# Computed Fermi velocity, density and density of states near the Fermi level, crystals of space group P-6m2

We calculate the Fermi velocity, density and density of states near the Fermi level of 9 crystals of space group P-6m2 with PBEsol, using VASP, and collect the results in the table below.

| crystal | mean Fermi velocity (×10⁵ m/s) | density (g/cm³) | DOS within 0.2 eV of the Fermi level (states/eV per atom) |
|---|---|---|---|
| Pd3Pt | 2.5 | 14.51 | 2.17 |
| Co3Ir | 2.6 | 13.19 | 1.24 |
| CoAu2Sn | 2.2 | 12.36 | 1.29 |
| CoCu3 | 4.3 | 9.33 | 0.64 |
| Cu2PdSn | 7.5 | 8.89 | 0.45 |
| Mo2AsP | 5.8 | 8.26 | 0.43 |
| Cr2SbTe | 3.9 | 7.37 | 0.63 |
| InAlSb2 | 5.8 | 5.20 | 0.65 |
| CaAlGe | 6.8 | 3.47 | 0.35 |

The table places Pd3Pt at one end of the density range, with 14.51 g/cm³, and CaAlGe at the other, with 3.47 g/cm³. As a rule, where the density is higher, the density of states near the Fermi level is higher too. The tendency does not hold for Cu2PdSn and InAlSb2. With 8.89 g/cm³ against 5.20 g/cm³, Cu2PdSn has the higher density, yet its density of states near the Fermi level (0.45 states/eV per atom) is lower than that of InAlSb2 (0.65 states/eV per atom). For the 3 crystals that contain cobalt, the mean density is 11.63 g/cm³. For all others it is 7.95 g/cm³.